## Table of band gaps for crystals that contain germanium

The table below gives the band gaps of 7 crystals that contain germanium, calculated with r2SCAN in VASP 6.6.1. The structures used had previously been relaxed with PBEsol. The mean atomic mass requires no calculation, being determined by the formula.

```
crystal    structure  band gap (eV)  mean atomic mass (u)
SiGeC2O8          P1           5.40                    21
TiNiSiGe          Pm           0.00                    52
LiPd2Ge      Heusler           0.00                    73
VGeO4        P-42_1m           0.69                    31
Si3GeO8         P3m1           5.45                    24
GeSeS     I2_12_12_1           1.95                    61
HfCo6Ge6      P6/mmm           0.00                    74
```

Of the crystals listed, 3 contain oxygen. Their mean band gap is 3.85 eV, compared with 0.49 eV for the others. On the whole, a higher mean atomic mass goes with a smaller band gap. The tendency does not hold for Si3GeO8 and SiGeC2O8. Here the crystal with the higher mean atomic mass, Si3GeO8 (24 u against 21 u), has the larger band gap (5.45 eV against 5.40 eV).